Computed work function and density of states near the Fermi level for films that contain platinum

Here we look at 11 films that contain platinum. For each one, WC calculations in GPAW gave the work function and density of states near the Fermi level shown in the table. The structures used here come from an earlier relaxation with PBEsol, a different method.

| crystal | crystal structure | film | work function (eV) | DOS within 0.2 eV of the Fermi level (states/eV per atom) |
|---|---|---|---|---|
| PtRhO4(010) | Cmmm | 6.4 Å | 6.7 | 0.66 |
| AuPt2(111) | – | 14 Å, Au at the surface | 5.4 | 1.23 |
| Fe3Pt(111) | Cu3Au type | 8.5 Å | 4.9 | 1.29 |
| Pt2SiGe(010) | Pmc2_1 | 6.0 Å | 4.8 | 0.57 |
| PdPtTe2(11-20) | P-3m1 | 10.5 Å | 4.7 | 0.59 |
| NiPtGe2(100) | Pmn2_1 | 5.4 Å | 4.6 | 0.54 |
| TiPtSi2(010) | P2_1/m | 3.7 Å | 4.5 | 0.61 |
| Al2Pt(110) | – | 8 Å, Al at the surface | 4.5 | 0.44 |
| PtBi2(100) | I4/mmm | 10.2 Å | 4.4 | 0.27 |
| In4AuPt(110) | – | 9 Å, Pt at the surface | 4.3 | 0.45 |
| PtSn2(111) | – | 11 Å, Sn at the surface | 4.2 | 0.41 |

The work function ranges from 4.2 eV for PtSn2(111) up to 6.7 eV for PtRhO4(010). Compare the work function and density of states near the Fermi level columns: a larger work function tends to go with a higher density of states near the Fermi level. One pair that goes against it is PtRhO4(010) (work function 6.7 eV, density of states near the Fermi level 0.66 states/eV per atom) and Fe3Pt(111) (work function 4.9 eV, density of states near the Fermi level 1.29 states/eV per atom). PtRhO4(010) has the larger work function, yet its density of states near the Fermi level is lower.